This entry lists 13 crystals of space group Cmmm together with their formation energies, which I obtained from PBE calculations in ABINIT 10.8.3. Mean atomic masses follow from the formulas and are given here only for comparison.

\begin{tabular}{lrr}
\hline
crystal & mean atomic mass (u) & formation energy (eV/atom) \\
\hline
CaMgF4 & 23.40 & -3.669 \\
YTaO4 & 55.64 & -3.121 \\
TiSiO4 & 23.32 & -2.750 \\
TiGeO4 & 30.75 & -2.288 \\
VInO4 & 38.29 & -1.816 \\
Re2MoO9 & 51.03 & -1.693 \\
YAl3N4 & 28.23 & -1.109 \\
SiCO4 & 17.35 & -0.842 \\
BaCaGa8 & 73.52 & -0.394 \\
TaW5 & 183.36 & -0.040 \\
NbW5 & 168.68 & -0.032 \\
K4InAgH8 & 27.65 & 0.072 \\
Na4InAgH8 & 23.05 & 0.132 \\
\hline
\end{tabular}

The formation energy ranges from −3.669 eV/atom for CaMgF4 to 0.132 eV/atom for Na4InAgH8. Knowing the formation energy of a crystal in this table tells me little about its mean atomic mass. Mean formation energy: −2.085 eV/atom over the 6 crystals that contain oxygen, −0.720 eV/atom over the rest.